Listed in the table are the formation energy, mean nearest-neighbour distance and band gap of 8 crystals of space group I4_1/amd that contain oxygen, computed with LAK using the VASP 6.6.1 code.

```
crystal  formation energy (eV/atom)  mean nearest-neighbour distance (Å)  band gap (eV)
ThSiO4                      −3.7331                                1.764            5.6
HfSiO4                      −3.5491                                1.706            6.1
LiAlO2                      −2.9719                                1.900            7.4
HfSnO4                      −2.7181                                1.963            3.3
CaZnO2                      −2.4255                                2.096            3.1
BiVO4                       −2.2146                                1.845            3.1
NbBiO4                      −2.2129                                1.962            3.4
SbO2                        −1.3233                                2.136            0.0
```

A higher formation energy and a smaller band gap tend to go together in these crystals, even if not every crystal fits the pattern. LiAlO2 and ThSiO4 are an example that does not fit. Although the formation energy of LiAlO2 is higher (−2.9719 eV/atom, versus −3.7331 eV/atom for ThSiO4), its band gap is larger (7.4 eV, versus 5.6 eV). Of all the crystals in the table, LiAlO2 has the largest band gap, at 7.4 eV, and SbO2 the smallest band gap, at 0.0 eV.